Data on minimum direct gap and mean nearest-neighbour distance for crystals that contain germanium

Calculations with LDA in VASP gave the minimum direct gap and mean nearest-neighbour distance shown here for 12 crystals that contain germanium.

```
crystal     structure  minimum direct gap (eV)  mean nearest-neighbour distance (Å)
Si3GeO8           R3m                      4.8                               1.6097
HfTiGe2O6       Fm-3m                      1.8                               2.0884
Hf3GeSn4N8         Pm                      1.6                               2.0152
TiGe3C4          P3m1                      1.4                               1.9670
TiGeO4           Cmmm                      1.2                               1.8973
SiGeP2           P3m1                      1.0                               2.2862
Si2Ge            Imma                      0.8                               2.3595
SiGe             P2_1                      0.8                               2.4018
Si3Ge5            R3m                      0.5                               2.3858
Ge2TeS             Cm                      0.4                               2.5814
SiGe3            Cmcm                      0.3                               2.3929
Si7Ge           P-43m                      0.3                               2.3513
```

Where the mean nearest-neighbour distance is larger, the minimum direct gap is mostly smaller. Against the trend, SiGe, although its mean nearest-neighbour distance (2.4018 Å) is larger than that of Si7Ge (2.3513 Å), has a minimum direct gap of 0.8 eV, which is larger than the 0.3 eV of Si7Ge.